**Crystals with the rock-salt structure: Fermi velocities**

We calculate the Fermi velocities of 15 crystals with the rock-salt structure. We use LDA and run the calculations in Elk. The table below shows the results. All structures are first relaxed with PBE. Only then do we compute the values. The formula fixes the mean atomic mass. The calculations do not produce it.

```
crystal  mean Fermi velocity (×10⁵ m/s)  mean atomic mass (u)
HfN                               10.81                  96.2
ZrN                               10.11                  52.6
InTe                               9.43                 121.2
YS                                 8.49                  60.5
GaP                                8.31                  50.3
NbC                                8.00                  52.5
YSe                                7.89                  83.9
InS                                7.57                  73.4
TiN                                7.06                  30.9
ZnTe                               6.36                  96.5
ZrC                                5.53                  51.6
TiC                                5.52                  29.9
VN                                 4.41                  32.5
TiSi                               3.42                  38.0
VH                                 3.04                  26.0
```

As a rule, a higher mean atomic mass comes with a higher Fermi velocity. The rule is a tendency, not a law. An exception is ZnTe against ZrN: ZnTe has the higher mean atomic mass of the two (96.5 u against 52.6 u), yet its Fermi velocity of 6.36 ×10⁵ m/s is lower than that of ZrN (10.11 ×10⁵ m/s). InS and GaP give one more counterexample. Here InS has the higher mean atomic mass: 73.4 u versus 50.3 u. But the Fermi velocity of InS is 7.57 ×10⁵ m/s, and that value is lower than the 8.31 ×10⁵ m/s of GaP. Replace one element by the next one down its group: TiN 7.06 ×10⁵ m/s, ZrN 10.11 ×10⁵ m/s, HfN 10.81 ×10⁵ m/s. The Fermi velocity increases at each step. The mean atomic mass of ZrN is 52.6 u. The mean atomic mass of ZrC is 51.6 u, nearly the same. Yet the Fermi velocity is 10.11 ×10⁵ m/s for ZrN and 5.53 ×10⁵ m/s for ZrC.